Calculated minimum optical phonon frequency and volume per atom of crystals that contain scandium

Table 1 gives calculated values of minimum optical phonon frequency and volume per atom for 8 crystals that contain scandium. The calculations used PBE and were run in VASP 6.6.1.

| crystal | min. optical phonon at Γ (cm⁻¹) | volume per atom (Å³) |
|---|---|---|
| Sc2AlGaN4 (C2/m) | 137.30 | 10.3 |
| Sc3Ga2N5 (I4/mmm) | 20.81 | 11.0 |
| YSc4N5 (C2/m) | 174.09 | 12.2 |
| Sc2TiSiO7 (Cm) | 143.30 | 12.6 |
| ScAgO2 (R-3m) | 93.05 | 14.2 |
| ScNiSb (half-Heusler) | 193.91 | 19.1 |
| Sc4GaIn (P-6m2) | 78.88 | 22.0 |
| KScTeS (R3m) | 93.30 | 27.8 |

No systematic trend links the minimum optical phonon frequency to the volume per atom in this set. A similar minimum optical phonon frequency does not imply a similar volume per atom. ScAgO2 and KScTeS have minimum optical phonon frequencies of 93.05 cm⁻¹ and 93.30 cm⁻¹ but volumes per atom of 14.2 Å³ and 27.8 Å³. The mean volume per atom is 11.2 Å³ over the 3 crystals that contain nitrogen. Over all other crystals it is 19.1 Å³. At 27.8 Å³, the volume per atom of KScTeS is the largest in the set. At 10.3 Å³, that of Sc2AlGaN4 is the smallest.